For 15 molybdenum vacancies, the defect formation energy, outward shift of the neighbours and maximum shift of a host atom were computed at the SevenNet-l3i5 level in SevenNet 0.13.0 and are listed here.

\begin{tabular}{lrrrrr}
\hline
crystal & crystal structure & defect & defect formation energy (eV) & mean outward shift of neighbours (Å) & max. shift of a host atom (Å) \\
\hline
WMoSi4 & Cmmm & Mo vacancy, cell of 35 atoms & 3.116 & 0.01 & 0.035 \\
TaMo & R-3m & Mo vacancy (next to 6 Mo and 2 Ta), cell of 31 atoms & 2.413 & -0.02 & 0.058 \\
AlMo3 & Pm-3n & Mo vacancy, cell of 31 atoms & 2.456 & -0.01 & 0.067 \\
TaMoN & P4/nmm & Mo vacancy, cell of 23 atoms & 2.238 & 0.03 & 0.071 \\
GaMo2C & P6\_3/mmc & Mo vacancy, cell of 31 atoms & 1.236 & -0.01 & 0.072 \\
Pt2MoSi3 & Pmc2\_1 & Mo vacancy, cell of 23 atoms & 1.575 & -0.04 & 0.087 \\
LaMo6S8 & R-3 & Mo vacancy, cell of 29 atoms & 2.062 & -0.03 & 0.105 \\
NbMo2 & CdI2 type & Mo vacancy, cell of 26 atoms & 2.502 & -0.06 & 0.112 \\
Mo4Te4SeS3 & – & Mo vacancy (next to 2 S, 1 Se and 3 Te), sheet, cell of 35 atoms & 2.595 & -0.06 & 0.113 \\
MoB2 & R-3m & Mo vacancy, cell of 23 atoms & 3.355 & -0.02 & 0.155 \\
TaMo3N4 & P-6m2 & Mo vacancy (site 1 of 2), cell of 31 atoms & 1.016 & 0.11 & 0.160 \\
TiMo7N8 & P3m1 & Mo vacancy (site 1 of 3), cell of 31 atoms & 1.358 & 0.00 & 0.213 \\
Mo3Te2S4 & – & Mo vacancy (next to 3 S and 3 Te), sheet, cell of 26 atoms & 2.898 & -0.07 & 0.222 \\
MoAs & P6\_3/mmc & Mo vacancy (site 1 of 2), cell of 31 atoms & -0.470 & -0.14 & 0.254 \\
W2Mo3N5 & P-6m2 & Mo vacancy (site 1 of 2), cell of 39 atoms & 0.249 & 0.04 & 0.263 \\
\hline
\end{tabular}

We found no clear connection between the outward shift of the neighbours and the defect formation energy of these crystals. Of the crystals in the table, the Mo vacancy in TaMo3N4 had the largest outward shift of the neighbours (0.11 Å) and the Mo vacancy in MoAs the smallest outward shift of the neighbours (-0.14 Å). Averaged over the 4 crystals that contain nitrogen, the outward shift of the neighbours was 0.04 Å. For the remaining crystals the mean was -0.04 Å.

The energies listed are for neutral defects, taking the pure elements as the source and sink of atoms.